# Calculated density, formation energy, mean nearest-neighbour distance and band gap of crystals that contain oxygen

Using VASP with PBEsol, I calculated the density, formation energy, mean nearest-neighbour distance and band gap of 7 crystals that contain oxygen, and these are the values.

```
crystal     structure  density (g/cm³)  formation energy (eV/atom)  mean nearest-neighbour distance (Å)  band gap (eV)
Hf3SnO8          Cmmm             10.2                     -3.0877                               2.1744           2.09
ZrHf2Pb3O9       Cmmm              9.6                     -2.5955                               2.1794           2.38
Ti2SnPb3O9       Cmmm              8.6                     -2.0877                               2.0908           2.32
HfFe2O4        spinel              7.3                     -1.9371                               1.9963           0.00
LiLaTi2O6        Amm2              4.8                     -3.1505                               1.9556           2.34
Ca3SiO           Imma              2.7                     -1.5496                               2.4878           0.00
Na2PClO8           P3              1.3                     -1.0517                               1.6120           0.00
```

Crystals with a higher formation energy mostly have a smaller band gap. One exception is ZrHf2Pb3O9: its formation energy is higher than that of Hf3SnO8 (-2.5955 eV/atom against -3.0877 eV/atom), yet its band gap is larger (2.38 eV against 2.09 eV).